Here we summarize MACE-MPA-0 calculations in MACE 0.3.16 of the elastic constant C33, formation energy and transverse speed of sound for 8 crystals of space group R-3m.

```
crystal  C33 (GPa)  formation energy (eV/atom)  transverse speed of sound (km/s)
TaCu           251                       0.247                              1.60
Co3Rh          388                       0.078                              3.38
Fe2Ni3         349                      -0.007                              3.00
TaCrC2         515                      -0.254                              3.75
NbCrN2         397                      -0.674                              3.33
Hf2BC          349                      -0.695                              3.23
Sc4VN5         436                      -1.771                              5.71
LaZnPO         204                      -1.977                              2.94
```

The elastic constant C33 spans from 204 GPa for LaZnPO to 515 GPa for TaCrC2. There is a tendency for the transverse speed of sound and the elastic constant C33 to rise together, so a higher transverse speed of sound usually comes with a higher elastic constant C33. One exception is Co3Rh, with a transverse speed of sound of 3.38 km/s and an elastic constant C33 of 388 GPa, compared with NbCrN2, with a transverse speed of sound of 3.33 km/s and an elastic constant C33 of 397 GPa. Its transverse speed of sound is higher, but its elastic constant C33 is lower.